Below are 11 crystals of space group R-3c. For each one, the table shows the lattice parameter a, formation energy, density and band gap that come out of our LDA calculations in SIESTA.

```
crystal  a (Å)  formation energy (eV/atom)  density (g/cm³)  band gap (eV)
AlInSe3   6.71                       −0.58             5.63            0.0
ZnCO3     4.62                       −1.87             4.68            3.8
LiTaO3    5.14                       −3.14             7.61            3.2
AlInO3    5.14                       −2.68             6.50            2.2
Al5Mo     4.87                       −0.25             4.30            0.0
TaAl5     4.97                       −0.20             5.61            0.0
SO3       4.32                       −0.73             4.34            1.7
Al5Co     4.62                       −0.10             3.88            0.0
TaCuO3    5.13                       −2.43             9.14            0.8
AlInS3    6.34                       −0.91             4.20            1.2
ZnGeO3    5.13                       −1.78             5.90            1.4
```

Formation energy and band gap tend to pull in opposite directions here: a higher formation energy usually comes with a smaller band gap. Not every pair follows it. SO3 has a formation energy of −0.73 eV/atom and TaCuO3 one of −2.43 eV/atom, but the band gap of SO3 is 1.7 eV, which is larger than the 0.8 eV of TaCuO3. Al5Co has the highest formation energy in the table, −0.10 eV/atom, and LiTaO3 has the lowest, −3.14 eV/atom.